Maximum gap near the Fermi level, distance to the site's neighbours and change in volume per atom of point defects in crystals that contain sulfur

The following 9 point defects in crystals that contain sulfur were calculated with PBE+D3(BJ) in CP2K, and the table reports their maximum gap near the Fermi level, distance to the site's neighbours and change in volume per atom.

```
crystal        crystal structure                                             defect  max. gap near the Fermi level (eV)  mean distance to neighbours (Å)  change in volume (%)
CaLi2GeSO3                    Cm                         Sb-doped, cell of 32 atoms                                1.74                           2.0088                 3.364
Zn5CdS6                      R3m                                              5% Al                                1.64                           2.2944                 0.730
Zn4Se3S                       Cm                                           8.33% As                                1.26                           2.4146                 0.005
Zn6SeS5                     P3m1                         Ga-doped, cell of 36 atoms                                1.19                           2.4693                 1.228
Cu10Hg2Sb4S13              I-42m                         Ca-doped, cell of 29 atoms                                0.29                           2.7229                 2.138
BiSb3Te5S                    R3m                         As-doped, cell of 40 atoms                                0.25                           2.7939                −1.385
SnS2                      P6_3mc                                             25% Cl                                0.95                           2.8521                 6.186
Sn3SeS5                     P3m1                         Br-doped, cell of 36 atoms                                0.57                           2.8889                 1.386
NaS                         Cmcm  25% Ca, +1.5% biaxial strain in the (11-20) plane                                0.55                           2.9017                −2.739
```

There is a general tendency for the maximum gap near the Fermi level to decrease as the distance to the site's neighbours increases, with some departures from it. The trend does not hold for SnS2 with 25% Cl and Ca-doped Cu10Hg2Sb4S13. Although the distance to the site's neighbours of SnS2 with 25% Cl is larger (2.8521 Å compared with 2.7229 Å), its maximum gap near the Fermi level of 0.95 eV is larger than the 0.29 eV of Ca-doped Cu10Hg2Sb4S13.